## Worked example: degree of spin polarisation near the Fermi level and maximum atomic spin moment of crystals that contain lanthanum

The degree of spin polarisation near the Fermi level and maximum atomic spin moment of 10 crystals that contain lanthanum appear in the table that follows. They come from calculations with PBEsol, carried out in GPAW 26.7.0.

| crystal | structure | degree of spin polarisation (%) | max. spin moment of an atom (μB) |
|---|---|---|---|
| LaCeCu4 | F-43m | 10.34 | 0.4 |
| La2AlRuO6 | I4/m | 83.13 | 0.7 |
| LaRu2SbO6 | R32 | 55.23 | 0.7 |
| La2ScFeSe6 | Fm-3m | 84.14 | 0.9 |
| LaVO3 | R-3c | 96.37 | 1.7 |
| LaCrAsO | P4/nmm | 21.08 | 2.1 |
| LaFeO3 | Imma | 63.35 | 2.6 |
| La2MnAlO6 | P4/mmm | 48.30 | 2.9 |
| La2VMnS6 | Fm-3m | 57.68 | 3.0 |
| La2MnCrS6 | Fm-3m | 48.89 | 3.1 |

- No clear tendency links the degrees of spin polarisation near the Fermi level to the maximum atomic spin moments of these crystals.
- No crystal in the table exceeds the maximum atomic spin moment of La2MnCrS6, which is 3.1 μB, and none falls below that of LaCeCu4, which is 0.4 μB.
- If we group together the 3 crystals that contain manganese, their maximum atomic spin moments average 3.0 μB. The other crystals average 1.3 μB.